### Data set on crystals that contain iron: volume per atom and degree of spin polarisation near the Fermi level

This section reports the volume per atom and degree of spin polarisation near the Fermi level of 8 crystals that contain iron. The values were calculated with the unnamed code, using r2SCAN+rVV10.

<table>
<tr><th>crystal</th><th>structure</th><th>volume per atom (Å³)</th><th>degree of spin polarisation (%)</th></tr>
<tr><td>FeNi3</td><td>Cu3Au type</td><td>10.736</td><td>55</td></tr>
<tr><td>Fe3Pd</td><td>Cu3Au type</td><td>12.875</td><td>74</td></tr>
<tr><td>Fe3Pt</td><td>Cu3Au type</td><td>12.981</td><td>78</td></tr>
<tr><td>Fe7Ni2</td><td>P-31m</td><td>11.629</td><td>57</td></tr>
<tr><td>Fe4Co3Ni</td><td>Im-3m</td><td>11.319</td><td>66</td></tr>
<tr><td>SrLuFe2O5</td><td>P4/mmm</td><td>11.867</td><td>61</td></tr>
<tr><td>Sr2TiFeO6</td><td>P4/mmm</td><td>11.464</td><td>44</td></tr>
<tr><td>Fe2Ni</td><td>antifluorite</td><td>13.531</td><td>69</td></tr>
</table>

In general, the degree of spin polarisation near the Fermi level is higher where the volume per atom is larger. Compare Fe7Ni2 and Fe4Co3Ni: the volume per atom is larger for Fe7Ni2 (11.629 Å³ against 11.319 Å³), whereas the degree of spin polarisation near the Fermi level of Fe7Ni2 is lower (57 % against 66 %). This does not follow the tendency.